**Lattice parameter a, band gap and elastic constant C44 of crystals of space group P3m1: calculated values**

This table contains 9 crystals of space group P3m1. For each, the lattice parameter a, band gap and elastic constant C44 were calculated with PBE+D3(BJ) in Quantum ESPRESSO.

| crystal | a (Å) | band gap (eV) | C44 (GPa) |
|---|---|---|---|
| Mg2IBr3 | 3.91 | 3.028 | 5 |
| Sb2Te2ICl | 4.19 | 0.597 | 13 |
| Sn2I3Br | 4.42 | 1.687 | 6 |
| In4SeS3 | 3.91 | 0.647 | 9 |
| Be3CS | 3.12 | 1.482 | 2 |
| Pb2I3Br | 4.52 | 2.213 | 6 |
| AlGaSeS | 3.66 | 1.224 | 9 |
| Al4SeS3 | 3.59 | 1.290 | 9 |
| Bi2Te2ICl | 4.30 | 1.001 | 12 |

Of all entries, Sb2Te2ICl has the highest elastic constant C44 (13 GPa) and Be3CS the lowest elastic constant C44 (2 GPa). Ordering the crystals by band gap shows that the elastic constant C44 is generally lower where the band gap is larger. Compared with Be3CS, Pb2I3Br has a larger band gap (2.213 eV against 1.482 eV) but an elastic constant C44 that is higher (6 GPa against 2 GPa). This pair runs against the tendency.

Calculations of this kind do not show whether all of these crystals can be made. Some exist only on paper.